Calculated values for crystals that contain copper, volume per atom and maximum zone-centre phonon frequency without LO shift

This memo covers 10 crystals that contain copper. Their volume per atom and maximum zone-centre phonon frequency without LO shift come from MACE-MPA-0 calculations run in MACE and are given in the table that follows. Note for newcomers: the mean atomic mass column comes from the chemical formula, not from the calculations.

| crystal | structure | volume per atom (Å³) | mean atomic mass (u) | max. phonon at Γ, no LO shift (cm⁻¹) |
|---|---|---|---|---|
| In2CuAu6Pd | P3m1 | 20.359 | 158.14 | 166.3 |
| NiCu2Ir | Pmm2 | 12.443 | 94.50 | 218.8 |
| NiCu4PdSn2 | Pmm2 | 14.446 | 82.09 | 198.7 |
| YCu3Au2O6 | C2/m | 15.329 | 64.12 | 658.5 |
| Co4Ni3Cu | P-4m2 | 11.101 | 59.42 | 256.1 |
| V6CoCu | P-6m2 | 12.865 | 53.52 | 200.1 |
| CoCuSi2 | Pmn2_1 | 12.455 | 44.66 | 344.9 |
| Al7CoCu4 | Cmm2 | 14.201 | 41.83 | 354.0 |
| Mg4CuO5 | R-3m | 9.710 | 24.08 | 617.6 |
| FeCuC2O6 | R-3 | 9.985 | 23.94 | 1315.0 |

The highest maximum zone-centre phonon frequency without LO shift in the table belongs to FeCuC2O6, and the lowest maximum zone-centre phonon frequency without LO shift belongs to In2CuAu6Pd. In most rows, a higher mean atomic mass is paired with a lower maximum zone-centre phonon frequency without LO shift. Treat this as a tendency, not a rule. When YCu3Au2O6 and CoCuSi2 are compared, the tendency is reversed: YCu3Au2O6 has the higher mean atomic mass, 64.12 u against 44.66 u, yet its maximum zone-centre phonon frequency without LO shift is higher, 658.5 cm⁻¹ against 344.9 cm⁻¹. Mg4CuO5 and FeCuC2O6 are close in mean atomic mass, at 24.08 u and 23.94 u, while their maximum zone-centre phonon frequency without LO shift differs noticeably: 617.6 cm⁻¹ for Mg4CuO5, 1315.0 cm⁻¹ for FeCuC2O6. The 3 crystals that contain oxygen have a mean maximum zone-centre phonon frequency without LO shift of 863.7 cm⁻¹. The others average 248.4 cm⁻¹.